## Data brief on films that contain mercury: band gap and electron affinity

For 11 films that contain mercury, I give the band gap and electron affinity below. These are calculated values, obtained with PBE as implemented in GPAW. Structures had been relaxed with PBEsol prior to these runs.

```
crystal          crystal structure    film  band gap (eV)  electron affinity (eV)
CdHgSeS(11-20)                 R3m   4.2 Å            1.7                     3.8
ZnHgSeS(11-20)                P3m1   4.0 Å            2.3                     3.5
MgHgTeSe(11-20)               P3m1   8.9 Å            1.4                     4.3
Hg2TeS(11-20)                 P3m1   8.8 Å            0.9                     4.3
Zn2HgTe2Se(100)               Imm2   6.4 Å            1.3                     3.8
Hg3Te2Se(11-20)               P3m1   6.8 Å            0.8                     4.1
HgTe(100)              zinc blende  11.5 Å            0.5                     4.4
ZnCd3HgTe5(010)                 Cm   6.8 Å            1.5                     3.6
MnHgTe2(11-20)                 R3m   4.5 Å            0.3                     4.1
Mg2HgTe2Se(100)               Imm2   9.0 Å            1.6                     3.9
Cd4HgTe5(100)                 Imm2   4.6 Å            2.0                     3.1
```

Of all entries, ZnHgSeS(11-20) shows the largest band gap, 2.3 eV. At the other end is MnHgTe2(11-20), with 0.3 eV. The electron affinity and the band gap tend to move in opposite directions in this table. MgHgTeSe(11-20) and Hg3Te2Se(11-20) do not fit the tendency. With 4.3 eV against 4.1 eV, MgHgTeSe(11-20) has the larger electron affinity, while its band gap of 1.4 eV is larger than the 0.8 eV of Hg3Te2Se(11-20). For the 3 entries that contain cadmium, the mean band gap comes to 1.7 eV. For the others it is 1.1 eV.